### Survey of crystals with the rock-salt structure with respect to minimum direct gaps

For 7 crystals with the rock-salt structure, the minimum direct gaps were calculated with LDA using SIESTA 5.4.2. The results are collected in the following table. Prior to these calculations, all structures were relaxed with PBEsol. The mean atomic mass is obtained from the composition and does not depend on the calculations.

```
crystal  minimum direct gap (eV)  mean atomic mass (u)
BN                         5.764                  12.4
AlN                        5.864                  20.5
KF                         5.947                  29.0
GaN                        2.945                  41.9
SrO                        3.210                  51.8
AgI                        2.571                 117.4
PbTe                       0.691                 167.4
```

At the two ends of the range in minimum direct gap are PbTe, with 0.691 eV, and KF, with 5.947 eV. Across the table, the mean atomic mass tends to decrease as the minimum direct gap increases, though not in every case. Not every pair follows the trend, however. KF has a larger minimum direct gap than BN, with 5.947 eV compared with 5.764 eV, but its mean atomic mass of 29.0 u is higher than the 12.4 u of BN. For the 3 crystals that contain nitrogen, the minimum direct gap averages 4.858 eV. The corresponding figure for the other crystals is 3.105 eV.